**Crystals with the rock-salt structure: minimum direct gaps**

Below are the minimum direct gaps of 12 crystals with the rock-salt structure. They come from G0W0@LDA calculations in ABINIT. The structures come from an earlier relaxation with r2SCAN. Mean atomic masses are taken from the formula alone.

\begin{tabular}{lrr}
\hline
crystal & minimum direct gap (eV) & mean atomic mass (u) \\
\hline
NaCl & 8.081 & 29.2 \\
LiBr & 7.221 & 43.4 \\
KBr & 6.943 & 59.5 \\
RbBr & 6.681 & 82.7 \\
CaO & 6.607 & 28.0 \\
LiI & 5.942 & 66.9 \\
NaI & 5.500 & 74.9 \\
SrO & 5.493 & 51.8 \\
BaO & 3.441 & 76.7 \\
BaTe & 2.902 & 132.5 \\
InCl & 2.599 & 75.1 \\
PbSe & 0.434 & 143.1 \\
\hline
\end{tabular}

NaCl has the largest minimum direct gap, 8.081 eV. PbSe has the smallest minimum direct gap, 0.434 eV. A trend links the two properties. When the minimum direct gap is larger, the mean atomic mass is usually lower. Compare RbBr with SrO. The minimum direct gap of RbBr is larger, at 6.681 eV against 5.493 eV. But its mean atomic mass is higher, at 82.7 u against 51.8 u. Consider CaO 6.607 eV, SrO 5.493 eV, BaO 3.441 eV. Here one element is replaced by the next one down its group. Each step lowers the minimum direct gap. RbBr and CaO nearly match in minimum direct gap: 6.681 eV against 6.607 eV. In mean atomic mass they do not: 82.7 u against 28.0 u. The 3 crystals that contain bromine have a mean minimum direct gap of 6.948 eV. The others have a mean of 4.555 eV.